## The band gap and effective electron mass of crystals of space group R3m

The calculations cover 7 crystals of space group R3m. They were run with rev-vdW-DF2 in CP2K. The table collects the resulting band gap and effective electron mass. The atomic positions and cells had already been relaxed with PBEsol. Note the difference in origin: the mean atomic mass is set by the formula, while the other values are calculated.

| crystal | band gap (eV) | electron mass (mₑ) | mean atomic mass (u) |
|---|---|---|---|
| Sc2AlGa2N5 | 0.728 | 0.357 | 32.64 |
| ZrHf2N4 | 0.775 | 0.265 | 72.03 |
| ZrSn2N4 | 1.130 | 0.176 | 54.95 |
| Zn3CdHgS5 | 0.717 | 0.112 | 66.94 |
| CdPb3Te2Se2 | 0.408 | 0.168 | 143.39 |
| MgPb3Te2Se2 | 0.368 | 0.187 | 132.38 |
| ZrSi2N4 | 2.155 | 0.832 | 29.06 |

Crystals with a higher mean atomic mass mostly have a smaller band gap. This is a tendency, not a strict rule. One exception is ZrHf2N4 against Sc2AlGa2N5. ZrHf2N4 has the higher mean atomic mass (72.03 u against 32.64 u). Yet its band gap is larger: 0.775 eV against 0.728 eV. Consider the 3 crystals that contain zirconium. Their band gap averages 1.353 eV. For all other crystals, the average is 0.555 eV. The band gap is largest for ZrSi2N4 (2.155 eV). It is smallest for MgPb3Te2Se2 (0.368 eV). Keep one limit in mind. Such calculations cannot show that every crystal here can be made. Some have only been described on paper.